# Calculated volume per atom and density for crystals that contain molybdenum

This entry records volume per atom and density of 19 crystals that contain molybdenum. The values were calculated with PET-OMat-S, using UPET.

```
crystal              volume per atom (Å³)  density (g/cm³)
Nb2PtIrW2Mo2 (P1)                   16.31             14.4
Nb2W3Mo2 (C2/m)                     16.58             13.3
RhMo (WC type)                      14.80             11.2
HfMo2N (Cmmm)                       14.55             11.0
W2Mo5N7 (P-6m2)                     10.23             11.0
WMo3N4 (C2/m)                       10.08             10.9
Zr2HfMoN4 (C2/m)                    11.54              9.2
TaVMo8Si3Ge3 (C2)                   14.81              9.1
ZrMo2CN2 (P3m1)                     10.94              8.2
Zr2HfMoB8 (Pmmm)                     9.79              7.7
ZrTaMo2Si4 (Pmm2)                   15.91              7.5
VMoC (P2/m)                         11.79              7.5
Ti6TaCu4Mo (I4/mmm)                 15.31              7.4
Gd2MoSiO8 (I-4)                     12.28              6.4
W3MoO12 (P4/mmm)                    14.24              6.1
AlMoN2 (P3m1)                       11.31              5.5
WMoP2O10 (P4mm)                     12.09              4.9
NbAl10Mo (R-3)                      15.84              4.0
Ti3MoS8 (Cmmm)                      19.50              3.5
```

Of the crystals listed, Nb2PtIrW2Mo2 had the highest density, 14.4 g/cm³, and Ti3MoS8 the lowest density, 3.5 g/cm³. Sorting by density gave no clear order in volume per atom. Mean atomic mass (u) divided by volume per atom (Å³), times 1.6605, gave the density in g/cm³. HfMo2N and WMo3N4 had nearly the same density (11.0 g/cm³ and 10.9 g/cm³) but clearly different volume per atom: 14.55 Å³ against 10.08 Å³. Of the crystals listed, 3 contain oxygen. Their mean density was 5.8 g/cm³, that of the others 8.8 g/cm³.